Listed are 9 crystals that contain phosphorus together with their bulk modulus, mean nearest-neighbour distance and density. The numbers come from calculations with GFN1-xTB, run in tblite. The mean atomic mass is not a calculated result. It follows directly from the chemical formula.

```
crystal,bulk modulus (GPa),mean nearest-neighbour distance (Å),mean atomic mass (u),density (g/cm³)
Al6GaBP8 (F-43m),76.7,2.32,31,2.5
Al5AsP4 (I-4),69.6,2.40,33,2.6
Al4AsP3 (P-43m),69.7,2.40,34,2.7
Al5GaSbP5 (Cm),70.5,2.40,40,3.0
Al2InP3 (I-4m2),70.3,2.44,44,3.1
Al2AsP (Pmmm),88.3,2.53,40,3.9
Al3In2As3P2 (R3m),64.1,2.42,60,4.2
In5AsP3N (P1),62.5,2.45,76,5.1
In2AsP (P-4m2),60.3,2.59,84,5.1
```

The bulk modulus spans a range from 60.3 GPa for In2AsP up to 88.3 GPa for Al2AsP, which mark the lowest and highest values in the set. There is a general tendency for a higher bulk modulus to go with a lower mean atomic mass. Do not expect it to hold for every pair. Al5GaSbP5 runs against this trend. Its bulk modulus is higher than that of Al5AsP4 (70.5 GPa against 69.6 GPa), yet its mean atomic mass is higher (40 u against 33 u). The 4 crystals that contain indium have a mean bulk modulus of 64.3 GPa. The others average 75.0 GPa.